Crystals of three elements: density of states near the Fermi level and mean nearest-neighbour distance

The table below lists the density of states near the Fermi level and mean nearest-neighbour distance of 9 crystals of three elements, calculated with vdW-DF-cx in SIESTA 5.4.2. Mean atomic masses were obtained from the formulas, not from the calculations.

| crystal | structure | mean atomic mass (u) | DOS within 0.2 eV of the Fermi level (states/eV per atom) | mean nearest-neighbour distance (Å) |
|---|---|---|---|---|
| GaInSb2 | R-3m | 107.02 | 0.6 | 2.9330 |
| InCo2Sb | P-6m2 | 88.61 | 0.9 | 2.5100 |
| HfMoN2 | C2/m | 75.61 | 0.2 | 2.1862 |
| YNi2Ge2 | I4/mmm | 70.31 | 0.7 | 2.4947 |
| ReMoS4 | Pm | 68.40 | 0.5 | 2.3959 |
| LiNi2Sn | Heusler | 60.76 | 0.6 | 2.5931 |
| NiSBr | Pmmn | 56.89 | 0.6 | 2.2922 |
| LaCuO3 | cubic perovskite | 50.09 | 0.2 | 2.0804 |
| LiCdH2 | P4/mmm | 30.34 | 0.2 | 2.0927 |

Among these crystals, the largest mean nearest-neighbour distance belongs to GaInSb2, at 2.9330 Å, and the smallest to LaCuO3, at 2.0804 Å. In general, a larger mean nearest-neighbour distance goes with a higher density of states near the Fermi level in this table, though not in every case. For GaInSb2 and InCo2Sb, the tendency is reversed. Although GaInSb2 has the larger mean nearest-neighbour distance (2.9330 Å against 2.5100 Å), its density of states near the Fermi level of 0.6 states/eV per atom is lower than that of InCo2Sb, 0.9 states/eV per atom.